**Table of change in volume per atom, maximum gap near the Fermi level and distance to the site's neighbours for lead-doped crystals**

The table below lists the change in volume per atom, maximum gap near the Fermi level and distance to the site's neighbours of 13 lead-doped crystals, which I calculated with PBEsol in VASP.

| crystal | crystal structure | defect | change in volume (%) | max. gap near the Fermi level (eV) | mean distance to neighbours (Å) |
|---|---|---|---|---|---|
| Y2AlGaN4 | P2/m | Pb-doped, cell of 32 atoms | 2.69 | 1.120 | 2.320 |
| YSc2N3 | Pmmm | Pb-doped, cell of 24 atoms | -0.32 | 0.340 | 2.341 |
| NbBiO4 | Pnna | Pb-doped, cell of 48 atoms | 0.01 | 2.680 | 2.293 |
| AlInAsP | R3m | Pb-doped, cell of 28 atoms | 2.93 | 0.677 | 2.754 |
| YSc5N6 | Pmmm | Pb-doped, cell of 24 atoms | 1.97 | 0.313 | 2.330 |
| GaInCu2O4 | P-3m1 | Pb-doped, cell of 32 atoms | 2.33 | 0.212 | 2.277 |
| Al6As5P | P3m1 | Pb-doped, cell of 36 atoms | 2.19 | 0.739 | 2.750 |
| Al2SbAs | R3m | Pb-doped, cell of 28 atoms | 2.35 | 0.310 | 2.846 |
| NaCoCl3 | Cmcm | Pb-doped, cell of 30 atoms | 1.30 | 0.475 | 2.944 |
| Al2AsP | R3m | Pb-doped, −1% biaxial strain in the (0001) plane, cell of 28 atoms | 1.76 | 0.899 | 2.691 |
| ScIn3N4 | Pm | Pb-doped, cell of 32 atoms | 1.93 | 0.391 | 2.234 |
| AlAgS2 | P3m1 | Pb-doped, cell of 36 atoms | 2.75 | 1.330 | 2.909 |
| InGaZnO4 | R3m | Pb-doped, cell of 28 atoms | 4.90 | 0.515 | 2.167 |

Pb-doped NbBiO4 has the largest maximum gap near the Fermi level in the table, at 2.680 eV, while the smallest maximum gap near the Fermi level, 0.212 eV, belongs to Pb-doped GaInCu2O4. For these crystals, knowing the maximum gap near the Fermi level says little about the distance to the site's neighbours. Pb-doped YSc5N6 and Pb-doped Al2SbAs have nearly the same maximum gap near the Fermi level (0.313 eV and 0.310 eV), but clearly different distances to the site's neighbours (2.330 Å and 2.846 Å).